### Calculated density of states near the Fermi level and density for crystals of space group P3m1 that contain mercury

The table below gives the density of states near the Fermi level and density for 11 crystals of space group P3m1 that contain mercury. All numbers come from PBE calculations run in GPAW. We should note a known trend. PBE tends to overestimate volumes slightly. This makes the densities slightly too low.

| crystal | DOS within 0.2 eV of the Fermi level (states/eV per atom) | density (g/cm³) |
|---|---|---|
| MnHgS2 | 0.04 | 5.40 |
| CdHgAsCl | 0.16 | 5.58 |
| Hg2AsCl | 0.18 | 6.55 |
| ZnHgBiBr | 0.19 | 6.54 |
| ZnHgBiCl | 0.24 | 6.28 |
| Hg2PBr | 0.28 | 7.78 |
| Hg2SbBr | 0.35 | 7.65 |
| HgSn2Te2Se | 0.35 | 7.19 |
| Hg2BiBr | 0.40 | 8.27 |
| HgSbSe2 | 0.62 | 5.68 |
| Rb5Hg3 | 0.66 | 3.38 |

The table spans values of the density from 3.38 g/cm³ to 8.27 g/cm³. The top value is found for Hg2BiBr. The bottom value is found for Rb5Hg3. Knowing the density of states near the Fermi level of a crystal in this table does not help much to guess its density. A mean density of 7.56 g/cm³ is found for the 4 crystals that contain bromine. The remaining crystals give a mean of 5.72 g/cm³.